Computed density, bulk modulus and transverse speed of sound for a set of crystals that contain tantalum

We calculated the density, bulk modulus and transverse speed of sound of 8 crystals that contain tantalum with PBEsol, using VASP 6.6.1, and collect the results in the table below.

| crystal | structure | density (g/cm³) | bulk modulus (GPa) | transverse speed of sound (km/s) |
|---|---|---|---|---|
| TaV3 | Fm-3m | 9.8 | 197.14 | 2.0 |
| Ta3Fe | Fm-3m | 15.9 | 225.68 | 2.2 |
| YScTaNbO8 | P2 | 6.2 | 112.34 | 2.5 |
| TaNb2Ru2W | P4mm | 13.2 | 259.17 | 2.5 |
| TaAl | Cmmm | 10.5 | 166.63 | 2.6 |
| TiTaAl2 | Pmmm | 7.3 | 143.29 | 3.1 |
| LiTaO3 | R3c | 7.4 | 131.64 | 3.5 |
| ScTaO4 | P2_1 | 7.4 | 201.72 | 3.7 |

In general, the density increases with the bulk modulus, so that a higher bulk modulus mostly goes along with a higher density. For ScTaO4 and TaAl the trend is reversed: ScTaO4 has the higher bulk modulus of the two (201.72 GPa against 166.63 GPa), while its density is lower (7.4 g/cm³ against 10.5 g/cm³). Among the crystals considered, Ta3Fe has the highest density (15.9 g/cm³), whereas YScTaNbO8 has the lowest density (6.2 g/cm³).